**Substitution energy, change in volume per atom and distance to the site's neighbours of point defects in crystals that contain zinc**

Calculated values of substitution energy, change in volume per atom and distance to the site's neighbours for 8 point defects in crystals that contain zinc follow. Method: PET-OMat-S+D3(BJ), program: UPET.

| crystal | crystal structure | defect | substitution energy (eV) | change in volume (%) | mean distance to neighbours (Å) |
|---|---|---|---|---|---|
| ZnCdO2 | P3m1 | Al-doped, −2.4% biaxial strain in the (0001) plane, cell of 36 atoms | -3.73 | -0.103 | 1.80 |
| Zn2PHO5 | P-1 | Al-doped, cell of 36 atoms | -2.50 | -1.620 | 1.88 |
| Zn2In2S5 | R3m | Br-doped, cell of 36 atoms | 0.08 | 1.446 | 2.43 |
| ZnGeO3 | R-3 | In-doped, cell of 40 atoms | 0.50 | 1.344 | 2.09 |
| ZnSnP2 | I-42d | Sb-doped, cell of 32 atoms | 1.10 | 0.197 | 2.53 |
| ZrZnN2 | P3m1 | P-doped, cell of 36 atoms | 1.30 | 2.503 | 2.47 |
| MgZnO2 | P4/mmm | Cu-doped, −1.5% biaxial strain in the (001) plane, cell of 32 atoms | 2.00 | 0.389 | 2.11 |
| MgZnH4O4 | C2/m | Ga-doped, cell of 40 atoms | 3.40 | -0.286 | 2.03 |

The change in volume per atom ranges from -1.620 % for Al-doped Zn2PHO5 to 2.503 % for P-doped ZrZnN2. Crystals with a larger change in volume per atom mostly have a larger distance to the site's neighbours as well. The trend breaks for Br-doped Zn2In2S5 and Sb-doped ZnSnP2. Although the change in volume per atom of Br-doped Zn2In2S5 is larger, at 1.446 % against 0.197 %, its distance to the site's neighbours of 2.43 Å is smaller than the 2.53 Å of Sb-doped ZnSnP2. 5 entries contain oxygen. Their change in volume per atom averages -0.055 %, compared with 1.382 % for the others. The defects are neutral. Their energies are for atoms exchanged with the pure elements.